### Computed values of maximum zone-centre phonon frequency without LO shift, volume per atom and Poisson's ratio for crystals that contain zirconium

The 13 crystals that contain zirconium in the table below are compared by their maximum zone-centre phonon frequency without LO shift, volume per atom and Poisson's ratio, which were computed with MACE 0.3.16 at the MACE-MPA-0+D3(BJ) level.

```
crystal       structure  max. phonon at Γ, no LO shift (cm⁻¹)  volume per atom (Å³)  Poisson's ratio
ZrSe2         CdI2 type                                   228                24.572             0.19
ZrSiS            P4/nmm                                   351                16.293             0.22
Sr2ZrHfO6          P4/m                                   765                13.943             0.24
ZrTi2S6           P-3m1                                   354                20.073             0.26
ZrGeO4          P-42_1m                                   767                11.281             0.29
ZrTiSe2S2          P3m1                                   324                21.580             0.30
Zr3GeO8            Cmmm                                   756                12.208             0.31
Sr2ZrTiO6          Amm2                                   792                13.283             0.31
KScZr2O6           Amm2                                   789                14.470             0.33
Ce3ZrO8            C2/m                                   561                12.802             0.34
Zr2HfSnO8          C222                                   721                14.409             0.41
Zr3Hf3Si2O16         C2                                   838                10.769             0.42
Zr2HfSiO8           I-4                                   783                10.846             0.43
```

At 0.43, the Poisson's ratio of Zr2HfSiO8 is the highest in the table, whereas ZrSe2 has the lowest Poisson's ratio, with 0.19. The Poisson's ratio and the volume per atom appear to be inversely linked, since a higher Poisson's ratio generally comes with a smaller volume per atom in this set. An example that breaks the trend is Zr2HfSnO8, whose Poisson's ratio of 0.41 is higher than the 0.29 of ZrGeO4, but whose volume per atom of 14.409 Å³ is larger than the 11.281 Å³ of ZrGeO4. Likewise, when ZrTiSe2S2 is compared with Sr2ZrHfO6, the Poisson's ratio is higher for ZrTiSe2S2 (0.30 rather than 0.24), and yet its volume per atom is larger (21.580 Å³ rather than 13.943 Å³). A mean Poisson's ratio of 0.34 is found for the 9 crystals that contain oxygen, against 0.24 for all the others.